Below are 10 films that contain strontium. For each one the table gives the surface energy, ionisation energy and band gap, as calculated with r2SCAN in VASP.

| crystal | crystal structure | film | surface energy (J/m²) | ionisation energy (eV) | band gap (eV) |
|---|---|---|---|---|---|
| Sr2Ca2BiSbO(100) | I4mm | 9.5 Å | 0.9 | 2.705 | 0.30 |
| SrCuAs(11-20) | P6_3/mmc | 4.2 Å | 0.9 | 3.545 | 1.09 |
| SrCu2O3(100) | Cmmm | 7.8 Å | 1.0 | 4.335 | 0.15 |
| Sr2SeS(110) | P4/mmm | 6.2 Å | 0.4 | 4.783 | 3.09 |
| SrHBr(100) | P4/nmm | 10.5 Å | 0.5 | 5.459 | 4.26 |
| SrBiClO2(100) | Cmcm | 11.4 Å | 1.0 | 6.139 | 2.06 |
| Sr2GaSbO6(100) | I4/m | 11.0 Å | 1.4 | 6.241 | 1.52 |
| SrCaTi2O6(100) | I-42m | 8.1 Å | 1.2 | 6.405 | 2.84 |
| BaSrF4(100) | P4/nmm | 8.4 Å | 0.5 | 6.793 | 6.31 |
| SrF2(111) | fluorite | 6.6 Å | 0.4 | 8.061 | 7.16 |

For band gap, the extremes are SrF2(111) (7.16 eV), with the largest value, and SrCu2O3(100) (0.15 eV), with the smallest value. In most cases, the crystals with a larger band gap also show a higher ionisation energy. Exceptions exist. Take Sr2SeS(110): its band gap, 3.09 eV, is larger than that of Sr2GaSbO6(100), 1.52 eV. Yet its ionisation energy, 4.783 eV, is lower than that of Sr2GaSbO6(100), 6.241 eV. SrHBr(100) and SrCaTi2O6(100) are another exception: SrHBr(100) has the larger band gap (4.26 eV against 2.84 eV), yet its ionisation energy is lower (5.459 eV against 6.405 eV). A mean band gap of 1.37 eV applies to the 5 crystals that contain oxygen, against 4.38 eV for all other entries.